Below are the electron affinity, ionisation energy and band gap of 7 sheets that contain oxygen, as calculated using LDA in Quantum ESPRESSO. Before these calculations, all structures had been relaxed using r2SCAN+D3(BJ).

| crystal | form | electron affinity (eV) | ionisation energy (eV) | band gap (eV) |
|---|---|---|---|---|
| ZrMo2O8 | 2 layers | 5.92 | 9.1 | 3.173 |
| AsPO4 | 2 layers | 4.83 | 9.0 | 4.171 |
| PtO2 | single layer | 5.61 | 7.3 | 1.648 |
| ScHO2 | single layer | 1.32 | 5.4 | 4.104 |
| Tl2O | 2 layers | 4.22 | 5.1 | 0.839 |
| SnO | 3 layers | 4.02 | 4.6 | 0.537 |
| ZnCdH4O4 | 2 layers | 2.19 | 4.2 | 2.044 |

There is a general tendency for the electron affinity to be larger where the ionisation energy is higher. This does not hold for every pair. ScHO2 has the higher ionisation energy (5.4 eV against 4.6 eV for SnO), yet its electron affinity is smaller: 1.32 eV against 4.02 eV. Of the crystals listed, ZrMo2O8 has the largest electron affinity (5.92 eV) and ScHO2 the smallest (1.32 eV).